For 8 crystals with the rock-salt structure, we collect here the volume per atom, density and density of states near the Fermi level as obtained from rev-vdW-DF2 calculations carried out in CP2K. The mean atomic mass is not a result of the calculations but follows directly from the chemical formula.

```
crystal  volume per atom (Å³)  density (g/cm³)  mean atomic mass (u)  DOS within 0.2 eV of the Fermi level (states/eV per atom)
HfN                    11.466            13.94                    96                                                      0.305
LuN                    13.170            11.91                    94                                                      0.040
LuBi                   29.977            10.63                   192                                                      0.150
ZrN                    12.138             7.20                    53                                                      0.335
YSb                    29.774             5.87                   105                                                      0.142
TiN                     9.508             5.40                    31                                                      0.421
TiC                    10.107             4.92                    30                                                      0.147
ScAs                   20.460             4.86                    60                                                      0.134
```

A higher mean atomic mass generally goes along with a larger volume per atom in this set. Among the departures from this tendency is HfN. Its mean atomic mass of 96 u exceeds the 60 u of ScAs, whereas its volume per atom (11.466 Å³) is smaller than the 20.460 Å³ found for ScAs. Of all entries, LuBi shows the largest volume per atom and TiN the smallest.